The table lists density and minimum direct gap for 14 crystals that contain oxygen, calculated with PBE in ABINIT.

```
crystal	structure	density (g/cm³)	minimum direct gap (eV)
SnSiO4	P2_1	3.1	3.015
SiO2	C222_1	2.1	5.588
Na2NiO2	Cmc2_1	3.7	1.063
SrZrO3	cubic perovskite	5.2	3.637
Sc2O3	R3m	3.7	3.588
Hf3GeO8	P-43m	9.4	4.386
TiO2	Pnma	2.6	3.196
TiO2	Pbcn	4.2	2.647
BaTiO3	R3m	5.8	3.089
NaTaO3	cubic perovskite	6.7	3.114
SiO2	C2	1.9	5.614
SnSiO4	Cmmm	5.7	1.833
MgAlInO4	R3m	4.7	2.683
NaTi2BiO6	C2/m	4.5	2.948
```

The densities do not follow the minimum direct gaps in any recognisable pattern. No crystal here exceeds the density of Hf3GeO8, which is 9.4 g/cm³, and none falls below that of SiO2 (C2), which is 1.9 g/cm³.